The table below lists 8 sheets that contain tungsten. For each crystal it gives the electron affinity, minimum direct gap and ionisation energy. All values were calculated with PBE0@PBE in GPAW. Keep in mind how the structures were prepared. They were relaxed earlier with rev-vdW-DF2.

| crystal | form | electron affinity (eV) | minimum direct gap (eV) | ionisation energy (eV) |
|---|---|---|---|---|
| WO2 | turned 180°, O over W | 4.236 | 3.1 | 7.0 |
| WMoS4 | 2 layers | 3.490 | 2.9 | 6.0 |
| WS2 | 5 layers | 3.468 | 3.0 | 5.7 |
| W2SeS3 | 4 layers | 3.185 | 2.7 | 5.4 |
| WTe2 | 3 layers | 3.183 | 2.2 | 5.1 |
| WSe2 | 2 layers | 3.096 | 2.9 | 5.6 |
| WMoTe4 | single layer | 3.001 | 2.3 | 5.3 |
| WMoTe2Se2 | single layer | 2.995 | 2.4 | 5.4 |

Which crystal has the highest ionisation energy? The answer is WO2, with 7.0 eV. The lowest ionisation energy is found for WTe2, with 5.1 eV. The minimum direct gap and the ionisation energy tend to move together. Where the minimum direct gap is larger, the ionisation energy is usually higher too. A few crystals may not follow this. Be careful with this trend. For WS2, the minimum direct gap is 3.0 eV and the ionisation energy is 5.7 eV. For WMoS4, the minimum direct gap is 2.9 eV and the ionisation energy is 6.0 eV. Here the larger minimum direct gap comes with an ionisation energy that is lower. Let us compare averages. The 3 crystals that contain tellurium have a mean ionisation energy of 5.3 eV. The rest have a mean ionisation energy of 5.9 eV.